The lattice parameter a, lattice parameter b and band gap of crystals of space group Pna2_1 that contain nitrogen

For each of 10 crystals of space group Pna2_1 that contain nitrogen, the table gives the lattice parameter a, lattice parameter b and band gap, computed with r2SCAN using the unnamed code.

| crystal | a (Å) | b (Å) | band gap (eV) |
|---|---|---|---|
| ZnSnN2 | 5.85 | 6.733 | 0.53 |
| ScAlN2 | 5.76 | 6.757 | 3.42 |
| CdGeN2 | 5.61 | 6.892 | 1.44 |
| MgGeN2 | 5.50 | 6.606 | 3.35 |
| ZnGeN2 | 5.45 | 6.425 | 2.30 |
| CdSiN2 | 5.38 | 6.715 | 1.99 |
| MgSiN2 | 5.27 | 6.453 | 4.76 |
| MnSiN2 | 5.24 | 6.444 | 2.49 |
| ZnSiN2 | 5.23 | 6.253 | 3.87 |
| BeSiN2 | 4.97 | 5.741 | 5.80 |

No crystal in the table has a lattice parameter a above that of ZnSnN2, which comes to 5.85 Å, and none falls below that of BeSiN2, at 4.97 Å. A larger lattice parameter b tends to go with a larger lattice parameter a in this table. The comparison of CdGeN2 with ZnSnN2 goes against the trend. With 6.892 Å to 6.733 Å, CdGeN2 has the larger lattice parameter b, but with 5.61 Å to 5.85 Å, its lattice parameter a is the smaller of the two. Those 5 crystals that contain silicon come out at 5.22 Å for the mean lattice parameter a, and the remaining crystals at 5.63 Å.